The table lists volume per atom, maximum zone-centre phonon frequency without LO shift, density and refractive index for 6 crystals of three elements. All values were calculated with PBE in Quantum ESPRESSO 7.5.

| crystal | structure | volume per atom (Å³) | max. phonon at Γ, no LO shift (cm⁻¹) | density (g/cm³) | long-wavelength refractive index |
|---|---|---|---|---|---|
| LiBeBi | P6_3/mmc | 21.116 | 498 | 5.896 | 4.213 |
| ZrSnO4 | Cmmm | 12.873 | 721 | 5.889 | 2.177 |
| HfSiO4 | Cmmm | 10.421 | 829 | 7.186 | 2.060 |
| SrBrF | P4/nmm | 22.675 | 278 | 4.553 | 1.780 |
| Cs2PbCl6 | Fm-3m | 35.372 | 248 | 3.577 | 1.726 |
| BaSrCl4 | P4/mmm | 31.362 | 196 | 3.236 | 1.698 |

The density ranges from 3.236 g/cm³ for BaSrCl4 to 7.186 g/cm³ for HfSiO4. Sorting by density brings out a trend. A higher density generally means a higher maximum zone-centre phonon frequency without LO shift. Against the trend, LiBeBi has a higher density than ZrSnO4, 5.896 g/cm³ against 5.889 g/cm³, and a maximum zone-centre phonon frequency without LO shift that is lower, 498 cm⁻¹ against 721 cm⁻¹.